Values of maximum shift of a host atom, defect formation energy and outward shift of the neighbours calculated for point defects in crystals that contain nickel

The maximum shift of a host atom, defect formation energy and outward shift of the neighbours reported here for 7 point defects in crystals that contain nickel are calculated values. They were obtained with UPET 0.3.1, using PET-OMat-S.

```
crystal,crystal structure,defect,max. shift of a host atom (Å),defect formation energy (eV),mean outward shift of neighbours (Å)
HfCoNiSi2,I-4m2,"Ni-on-Si antisite, cell of 25 atoms",0.047,1.3,0.0
MnInNi2,Heusler,"In-on-Ni antisite, cell of 32 atoms",0.138,1.6,0.1
NiSbTe4,P2/m,"Sb-on-Ni antisite, cell of 24 atoms",0.396,0.6,0.3
LaNi2B2C,I4/mmm,"La vacancy, cell of 29 atoms",0.074,4.3,0.0
TaCo3Ni3Mo,Amm2,"Co-on-Mo antisite, cell of 32 atoms",0.027,0.8,0.0
NiSe2,Pa-3,"Ni vacancy, cell of 23 atoms",0.072,0.8,0.1
Ni3Sn,P6_3/mmc,"Ni vacancy, cell of 23 atoms",0.088,0.8,0.0
```

The outward shifts of the neighbours and maximum shifts of a host atom in the table are broadly correlated: crystals with a larger outward shift of the neighbours mostly show a larger maximum shift of a host atom. An exception to this trend is the Ni vacancy in NiSe2: its outward shift of the neighbours is larger than that of the Ni vacancy in Ni3Sn (0.1 Å vs 0.0 Å), yet its maximum shift of a host atom is smaller (0.072 Å vs 0.088 Å). The largest maximum shift of a host atom in the table is found for the Sb-on-Ni antisite in NiSbTe4, at 0.396 Å, and the smallest for the Co-on-Mo antisite in TaCo3Ni3Mo, at 0.027 Å. All defects were treated as neutral. Their energies are given for exchange of atoms with the pure elements.